We start from a table of 7 crystals of space group Pm-3n. The columns give the densities of states near the Fermi level, which were obtained from AM05 calculations run in Elk 10.4.9. A relaxation with PBEsol provided the crystal structures for these calculations. Note the difference in kind here: the mean atomic mass comes from the formula alone, not from the calculations.

```
crystal  DOS within 0.2 eV of the Fermi level (states/eV per atom)  mean atomic mass (u)
Mo3Si                                                         0.49                  79.0
V3Si                                                          1.47                  45.2
V3Al                                                          1.93                  45.0
Ta3Al                                                         1.41                 142.5
Zr3Al                                                         1.14                  75.2
Nb3Al                                                         1.53                  76.4
AlW3                                                          0.41                 144.6
```

Now compare density of states near the Fermi level with mean atomic mass. On the whole, the crystals with a higher density of states near the Fermi level are the ones whose mean atomic mass is lower. A departure from this is found for Ta3Al and Mo3Si. Although the density of states near the Fermi level of Ta3Al is higher (1.41 states/eV per atom versus 0.49 states/eV per atom), its mean atomic mass is higher (142.5 u versus 79.0 u).